The table lists formation energy, volume per atom and density for 9 crystals that contain scandium, calculated with SevenNet-0 in SevenNet.

| crystal | formation energy (eV/atom) | volume per atom (Å³) | density (g/cm³) |
|---|---|---|---|
| Lu2ScAlO6 (P4/mmm) | -3.028 | 11.33 | 7.59 |
| ScTiAlBiO6 (R3) | -2.588 | 11.74 | 6.01 |
| Sc4N3F3 (C2) | -2.528 | 13.00 | 3.56 |
| Mg2ScNbO6 (P4/mmm) | -2.381 | 12.82 | 3.66 |
| ScInCd2O5 (P6_3/mmc) | -1.809 | 14.89 | 5.76 |
| ScPb2BiO6 (Fm-3m) | -1.610 | 14.64 | 8.67 |
| LuScAl2S6 (P2_1/c) | -1.390 | 20.22 | 3.83 |
| Sc2BC2 (I4/mmm) | -0.650 | 11.89 | 3.48 |
| LaScAl4 (F-43m) | -0.494 | 20.49 | 3.94 |

- Of all entries, LaScAl4 reaches the largest volume per atom (20.49 Å³), while Lu2ScAlO6 has the smallest (11.33 Å³).
- A larger volume per atom tends to go with a higher formation energy in this set.
- ScInCd2O5 and Sc2BC2 go against this: ScInCd2O5 has the larger volume per atom (14.89 Å³ against 11.89 Å³), yet its formation energy is lower, -1.809 eV/atom against -0.650 eV/atom.
- With volumes per atom of 11.74 Å³ and 11.89 Å³, ScTiAlBiO6 and Sc2BC2 are almost equal in volume per atom, while their formation energies of -2.588 eV/atom and -0.650 eV/atom differ clearly.